# Table of maximum atomic spin moment and gap between filled and empty levels for carbon vacancies

The following table collects the calculated maximum atomic spin moment and gap between filled and empty levels of 9 carbon vacancies. The calculations were carried out in Quantum ESPRESSO at the PBEsol level.

| crystal | crystal structure | defect | max. spin moment of an atom (μB) | gap between filled and empty levels (eV) |
|---|---|---|---|---|
| MgCO3 | R-3c | C vacancy, cell of 29 atoms | 1.13 | 0.000 |
| SiC | wurtzite | C vacancy, cell of 47 atoms | 0.10 | 0.000 |
| Si2CO6 | C2 | C vacancy, cell of 35 atoms | 0.74 | 0.838 |
| ZnCdC4S4N4 | I-4 | C vacancy, cell of 27 atoms | 0.63 | 0.627 |
| MnCO3 | R-3c | C vacancy, cell of 39 atoms | 3.72 | 0.000 |
| Sc2CS | R3m | C vacancy, cell of 27 atoms | 0.18 | 0.000 |
| CO2 | P4_12_12 | C vacancy, cell of 23 atoms | 0.54 | 0.131 |
| Al4C3 | R-3m | C vacancy (6-fold site), +1.5% biaxial strain in the (0001) plane, cell of 48 atoms | 0.05 | 0.219 |
| CoCO3 | R-3c | C vacancy, cell of 29 atoms | 2.19 | 0.000 |

No systematic dependence of the gap between filled and empty levels on the maximum atomic spin moment can be discerned among the crystals listed. Of all crystals listed, the C vacancy in MnCO3 has the largest maximum atomic spin moment (3.72 μB) and the C vacancy in Al4C3 the smallest (0.05 μB). A mean maximum atomic spin moment of 1.66 μB is found for the 5 crystals that contain oxygen, and one of 0.24 μB for the rest.